Volume per atom and density of states near the Fermi level of crystals of three elements

Below are 13 crystals of three elements. For each, the volume per atom and density of states near the Fermi level are given. The values come from PBEsol calculations in VASP 6.6.1.

| crystal | volume per atom (Å³) | DOS within 0.2 eV of the Fermi level (states/eV per atom) |
|---|---|---|
| MoAsP (Cm) | 15.5 | 0.279 |
| YbInAu2 (Heusler) | 19.9 | 0.381 |
| ThPd2Si2 (I4/mmm) | 17.5 | 0.449 |
| Cr3AlB4 (Pmmm) | 8.5 | 0.479 |
| Hf2Ta3C5 (I4/mmm) | 11.4 | 0.281 |
| NiPb3P4 (I-42m) | 24.9 | 0.248 |
| NbTeF2 (P4/mmm) | 22.0 | 0.558 |
| ZrNiSi2 (Pmc2_1) | 14.7 | 0.574 |
| ZrCu2Bi2 (P-3m1) | 22.8 | 0.418 |
| TiSnSe (P3m1) | 20.3 | 0.595 |
| Ti6Si2B (P-62m) | 14.3 | 0.656 |
| LaAsP2 (C2/m) | 20.6 | 0.380 |
| TiMnRh2 (Heusler) | 13.9 | 0.333 |

No consistent relation between the volume per atom and the density of states near the Fermi level appears in this set. For the 3 crystals that contain phosphorus, the density of states near the Fermi level averages 0.302 states/eV per atom. The remaining crystals average 0.472 states/eV per atom.